# Point defects in crystals that contain tin: density of states near the Fermi level, change in volume per atom and distance to the site's neighbours

The density of states near the Fermi level, change in volume per atom and distance to the site's neighbours shown here were calculated for 13 point defects in crystals that contain tin with the unnamed plane-wave code at the HSE06 level.

| crystal | crystal structure | defect | DOS within 0.4 eV of the Fermi level (states/eV per atom) | change in volume (%) | mean distance to neighbours (Å) |
|---|---|---|---|---|---|
| La3SnO3 | C2/m | As-doped, cell of 28 atoms | 0.2 | 3.68 | 2.87 |
| Ir5Sn7 | I4mm | Bi-doped, cell of 36 atoms | 0.2 | 0.58 | 2.75 |
| Pt3Sn4 | R-3m | 6.25% Pb | 0.3 | 0.77 | 2.94 |
| InNi3Sn2 | P6/mmm | Mg-doped, cell of 36 atoms | 0.3 | −0.27 | 2.65 |
| NiCuPd4Sn2 | Pmmm | 12.5% Pt | 0.3 | 0.09 | 2.78 |
| RhSn2 | I4/mcm | In-doped, cell of 24 atoms | 0.3 | 0.02 | 3.21 |
| Au5Sn | R32 | Rh-doped, cell of 24 atoms | 0.3 | −2.18 | 2.89 |
| AuSnSb | P2_13 | S-doped, cell of 24 atoms | 0.3 | −1.08 | 2.66 |
| PtSn2 | fluorite | Au-doped, cell of 24 atoms | 0.3 | 1.51 | 2.87 |
| AuSn | NiAs type | 12.5% Si | 0.3 | −2.99 | 2.63 |
| Ba5Ga5Sn | P-6m2 | Sr-doped, cell of 33 atoms | 0.3 | −0.72 | 3.56 |
| CuPd2Sn | Pmmm | 12.5% Au | 0.3 | 1.50 | 2.87 |
| Y3SnC | Pm-3m | S-doped, cell of 35 atoms | 0.4 | 2.13 | 2.59 |

Density of states near the Fermi level and distance to the site's neighbours do not appear to be linked in any clear way here.